**Calculated density, formation energy, minimum direct gap and mean nearest-neighbour distance of crystals that contain germanium**

Calculations with PBE+D3(BJ) in CP2K 2026.2 gave the density, formation energy, minimum direct gap and mean nearest-neighbour distance of 12 crystals that contain germanium. The table shows the results.

| crystal | density (g/cm³) | formation energy (eV/atom) | minimum direct gap (eV) | mean nearest-neighbour distance (Å) |
|---|---|---|---|---|
| Li2GeO3 (Cmc2_1) | 3.506 | -2.005 | 3.735 | 1.8135 |
| GeO2 (I-4m2) | 3.397 | -1.503 | 3.570 | 1.7682 |
| LiGeNO (Pca2_1) | 4.137 | -1.236 | 3.377 | 1.8207 |
| MgGeN2 (Pna2_1) | 4.308 | -0.646 | 2.701 | 1.9278 |
| Si5GeC6 (P31m) | 3.741 | -0.204 | 2.421 | 1.8869 |
| CdGeCl6 (R3) | 3.277 | -1.019 | 2.370 | 2.3786 |
| Ge3N4 (Fd-3m) | 6.365 | -0.073 | 1.954 | 1.9424 |
| Ge3N4 (I-43d) | 5.634 | -0.072 | 1.679 | 1.8631 |
| K3LiGe4 (Pnma) | 3.027 | -0.281 | 1.115 | 2.9019 |
| Rb3LiGe4 (Pnma) | 3.649 | -0.264 | 0.948 | 2.9623 |
| GeSnP2 (R3m) | 3.954 | 0.091 | 0.751 | 2.4060 |
| Mg4GeBr4 (P-43m) | 3.096 | -0.812 | 0.723 | 2.7329 |

There is an inverse trend between the minimum direct gap and the formation energy. Crystals with a larger minimum direct gap mostly show a lower formation energy. Ge3N4 (Fd-3m) and Mg4GeBr4 go against this trend. Ge3N4 (Fd-3m) has the larger minimum direct gap of the two, 1.954 eV against 0.723 eV. Yet its formation energy is higher: -0.073 eV/atom against -0.812 eV/atom. The 3 crystals that contain oxygen have a mean formation energy of -1.581 eV/atom. The others have a mean of -0.364 eV/atom.